## Crystals that contain scandium: maximum atomic spin moments

In this experiment 7 crystals that contain scandium were calculated with HSEsol in the unnamed plane-wave code, and their maximum atomic spin moments are set out below. Before these calculations, all structures were relaxed with PBEsol. Mean atomic masses were obtained from the formulae rather than computed.

```
crystal             max. spin moment of an atom (μB)  mean atomic mass (u)
LuScMn4O8 (C2/m)                               3.747                 40.55
Sr2ScMnO5F (Pmmm)                              2.580                 37.41
ScFeBi2O6 (R3)                                 3.971                 61.48
ScAl2RuO6 (R3)                                 0.641                 29.60
La2ScFeO6 (P4/mmm)                             2.586                 47.46
ScTiAl2O6 (R3)                                 0.685                 24.28
LuScFe4O8 (C2/m)                               3.729                 40.81
```

On the whole, the mean atomic mass is higher where the maximum atomic spin moment is larger. The tendency fails for LuScMn4O8 relative to La2ScFeO6: the maximum atomic spin moment is larger for LuScMn4O8 (3.747 μB, as against 2.586 μB), whereas the mean atomic mass is lower (40.55 u, as against 47.46 u). The largest maximum atomic spin moment belongs to ScFeBi2O6 (3.971 μB) and the smallest to ScAl2RuO6 (0.641 μB).